Listed here are 6 crystals of space group I4/mcm with their maximum instantaneous d-shell moment and maximum lasting d-shell moment, calculated at the PBEsol+DMFT level using w2dynamics. Before these calculations, I relaxed the crystal structures with r2SCAN. DMFT describes the paramagnet at 600 K. I obtained the mean atomic mass from the formula, not from the calculations.

| crystal | mean atomic mass (u) | max. instantaneous moment of a d shell (μB) | max. lasting moment of a d shell (μB) |
|---|---|---|---|
| FePb2 | 156.75 | 2.66 | 2.43 |
| CoPb2 | 157.78 | 1.48 | 0.46 |
| CoSn2 | 98.78 | 1.39 | 0.18 |
| CoGe2 | 68.06 | 1.38 | 0.10 |
| Ta2Co | 140.28 | 1.43 | 0.08 |
| Al2Ni | 37.55 | 0.95 | 0.01 |

The table shows a general trend of higher mean atomic masses in crystals with larger maximum instantaneous d-shell moments. FePb2 does not fit this tendency: its maximum instantaneous d-shell moment is larger than that of CoPb2 (2.66 μB against 1.48 μB), yet its mean atomic mass is lower (156.75 u against 157.78 u). FePb2 has the largest maximum instantaneous d-shell moment in the table, at 2.66 μB, while Al2Ni has the smallest, at 0.95 μB.